The table below lists the maximum atomic spin moment and density of states near the Fermi level of 8 point defects in crystals that contain iron, calculated with LDA in SIESTA. Before these calculations, all structures were relaxed with PBEsol.

| crystal | crystal structure | defect | max. spin moment of an atom (μB) | DOS within 0.4 eV of the Fermi level (states/eV per atom) |
|---|---|---|---|---|
| FePd3 | Cu3Au type | 25% Ni | 3.16 | 1.170 |
| Fe4CoNi3 | Cmmm | 16.7% Pt | 2.50 | 1.111 |
| FeCo2B | Pnma | 12.5% Mn | 2.47 | 1.025 |
| Fe3Ni2 | P4/mmm | 8.33% Co | 2.57 | 0.968 |
| Fe3Ni4Pd3Pt2 | P2/m | 25% Cu | 3.13 | 0.961 |
| FeNi3 | Cu3Au type | 25% Ti | 2.90 | 0.862 |
| LiFeP | P4/nmm | 25% Cr | 0.52 | 0.684 |
| KFeF3 | I4/mcm | K vacancy, cell of 29 atoms | 3.78 | 0.651 |

The upper end of the density of states near the Fermi level range was 1.170 states/eV per atom, for FePd3 with 25% Ni. The lower end was 0.651 states/eV per atom, for the K vacancy in KFeF3. The density of states near the Fermi level and the maximum atomic spin moment appeared unrelated for this set.